## Films that contain gold: work function and density of states near the Fermi level

The table lists work function and density of states near the Fermi level for 11 films that contain gold. All values were calculated with PBEsol in SIESTA 5.4.2.

| crystal | crystal structure | film | work function (eV) | DOS within 0.2 eV of the Fermi level (states/eV per atom) |
|---|---|---|---|---|
| Mg3Au(0001) | – | 13 Å, Mg at the surface | 2.721 | 0.34 |
| Zr2Au(101) | I4/mmm | 15.7 Å | 2.833 | 0.70 |
| Al3CdAu4(001) | – | 12 Å, Cd at the surface | 3.659 | 0.28 |
| Mg2AuHg(0001) | – | 8 Å, Hg at the surface | 3.690 | 0.36 |
| LaAu3(0001) | – | 7 Å, La at the surface | 3.703 | 0.33 |
| AuSn2Pb2(100) | Aea2 | 6.9 Å | 3.726 | 0.50 |
| Cd3Ag5Au(110) | – | 12 Å, Cd at the surface | 3.953 | 0.30 |
| AuSn(10-10) | NiAs type | 7.5 Å | 4.162 | 0.54 |
| Cu3Ag5Au(110) | – | 12 Å, Cu at the surface | 4.194 | 0.31 |
| Nb2Au3(110) | I4/mmm | 6.1 Å | 4.370 | 0.83 |
| TlAuP2(11-20) | R3m | 6.1 Å | 4.723 | 0.37 |

In this table, work function and density of states near the Fermi level show no clear relation.